The table below lists the volume per atom and basal-plane product of resistivity and mean free path of 6 crystals of three elements, all calculated with r2SCAN in the unnamed plane-wave code.

```
crystal   structure  volume per atom (Å³)  basal-plane product of resistivity and mean free path (×10⁻¹⁶ Ω m²)
Cu2RhIr        P3m1                 12.98                                                                  6.9
Al2CuIr      P4/mmm                 13.17                                                                 17.5
ZrRu2Si2     I4/mmm                 15.52                                                                 16.1
AlAgSi       P4/nmm                 17.56                                                                 16.4
LaRuSi       P4/nmm                 21.62                                                                 17.5
TiPdTe4       P-3m1                 27.70                                                                 32.8
```

Crystals with a larger volume per atom tend to have a larger basal-plane product of resistivity and mean free path as well. Compare AlAgSi and Al2CuIr: the volume per atom is larger for AlAgSi (17.56 Å³, against 13.17 Å³), while the basal-plane product of resistivity and mean free path is smaller (16.4 ×10⁻¹⁶ Ω m², against 17.5 ×10⁻¹⁶ Ω m²). The largest volume per atom belongs to TiPdTe4 (27.70 Å³), while Cu2RhIr has the smallest (12.98 Å³).